## Crystals with the cubic perovskite structure that contain fluorine: band gap and lattice parameter a

For 7 crystals with the cubic perovskite structure that contain fluorine, band gap and lattice parameter a were computed at the RPBE level using SIESTA and are summarized in the table.

```
crystal  band gap (eV)   a (Å)
KCaF3            6.233  4.5508
KCdF3            3.319  4.5344
NaCaF3           5.091  4.4794
KZnF3            4.215  4.2110
TlNiF3           1.300  4.2018
RbNiF3           1.473  4.1910
KNiF3            1.521  4.1264
```

The band gap of KCaF3, 6.233 eV, is the maximum of the set. The minimum, 1.300 eV, belongs to TlNiF3. Crystals with a larger band gap tend to have a larger lattice parameter a. For KNiF3 and TlNiF3 the trend does not hold: KNiF3 has the larger band gap (1.521 eV, 1.300 eV for TlNiF3), and its lattice parameter a of 4.1264 Å is smaller than the 4.2018 Å of TlNiF3.

Calculations with RPBE tend to give band gaps smaller than experiment.